## Computed maximum shift of a host atom and outward shift of the neighbours for point defects in crystals that contain oxygen

The table below gives the maximum shift of a host atom and outward shift of the neighbours for 8 point defects in crystals that contain oxygen, all of them calculated with PBEsol in the unnamed plane-wave code.

| crystal | crystal structure | defect | max. shift of a host atom (Å) | mean outward shift of neighbours (Å) |
|---|---|---|---|---|
| BaSrRu2O6 | Amm2 | O vacancy (site 3 of 4), cell of 29 atoms | 0.1 | -0.04 |
| MgZnO2 | P3m1 | Mg vacancy (site 1 of 3), cell of 47 atoms | 0.2 | 0.13 |
| YScSi2O7 | C2/m | O vacancy (site 5 of 5), cell of 43 atoms | 0.2 | -0.23 |
| Cu2PdO4 | I4_1/a | Pd vacancy, cell of 27 atoms | 0.3 | 0.21 |
| Ba2In2O5 | Ima2 | O vacancy (site 1 of 3), cell of 35 atoms | 0.4 | -0.34 |
| NaHO | P2_1/m | H vacancy, cell of 23 atoms | 0.4 | -0.20 |
| Zr3GeO8 | Cmmm | Zr vacancy (site 1 of 2), cell of 23 atoms | 0.6 | 0.20 |
| Sr3Ir2O7 | Ccce | Ir vacancy, cell of 47 atoms | 0.7 | 0.05 |

At 0.7 Å, the maximum shift of a host atom of the Ir vacancy in Sr3Ir2O7 is the largest in the table. The smallest maximum shift of a host atom, 0.1 Å, belongs to the O vacancy in BaSrRu2O6. I see no systematic connection between the outward shift of the neighbours and the maximum shift of a host atom in these data.